### Crystals that contain lead and their calculated minimum direct gaps

This entry collects the minimum direct gaps of 11 crystals that contain lead. The values are results of mBJ calculations performed with VASP 6.6.1. These calculations start from structures that had been relaxed with PBEsol. The mean atomic mass given in the table is determined by the composition alone and does not derive from the calculations.

```
crystal       structure  mean atomic mass (u)  minimum direct gap (eV)
HfTiPb2O6        P2_1/c                  73.7                     2.02
Sn2Pb4Bi2O13       Imm2                  80.6                     2.10
TiSnPb2O6         Fm-3m                  67.7                     3.23
TiPbSO2            P4mm                  63.8                     1.60
Ta2Sn2Pb4O13       Imm2                  77.9                     2.88
Pb4SeS3            R-3m                 125.5                     0.98
Ga2PbO4              Cc                  58.7                     4.81
SrHf2PbO6          Amm2                  74.8                     4.62
Pb2SeS             R-3m                 131.4                     0.93
Pb3Se2S           P-3m1                 135.3                     0.89
BaZr2PbO6          Pmm2                  62.3                     4.39
```

The values of minimum direct gap lie between 0.89 eV, found for Pb3Se2S, and 4.81 eV, found for Ga2PbO4. As a rule, the minimum direct gap and the mean atomic mass move in opposite directions in this table, although individual crystals may depart from this. The tendency does not hold for Ta2Sn2Pb4O13 and TiPbSO2. With a minimum direct gap of 2.88 eV, Ta2Sn2Pb4O13 lies above TiPbSO2 at 1.60 eV, yet the mean atomic mass of Ta2Sn2Pb4O13 is higher, with 77.9 u against 63.8 u. The 4 crystals that contain sulfur have a mean minimum direct gap of 1.10 eV, while the remaining crystals have a mean of 3.44 eV.